Calculations with WC, carried out in FLEUR, yielded the band gaps of the 8 crystals that contain rubidium shown in the table. Before the present calculations, all structures had been relaxed using PBE. The column of mean atomic mass is taken from the formulae and does not depend on the calculations.

| crystal | structure | mean atomic mass (u) | band gap (eV) |
|---|---|---|---|
| Rb2InAuI6 | Fm-3m | 124 | 0.000 |
| RbLuSe2 | R-3m | 105 | 1.898 |
| Rb2PtBr6 | Fm-3m | 94 | 1.235 |
| Cs2Rb2PBr | R-3m | 91 | 0.000 |
| RbBr | CsCl type | 83 | 3.788 |
| RbF | rock salt | 52 | 5.513 |
| Rb2KCrF6 | Fm-3m | 38 | 2.383 |
| RbMgF3 | cubic perovskite | 33 | 6.817 |

In most cases, the band gap is smaller where the mean atomic mass is higher. The tendency is not followed by RbLuSe2 and Cs2Rb2PBr. Although the mean atomic mass of RbLuSe2 is higher (105 u against 91 u), its band gap is larger than that of Cs2Rb2PBr (1.898 eV against 0.000 eV).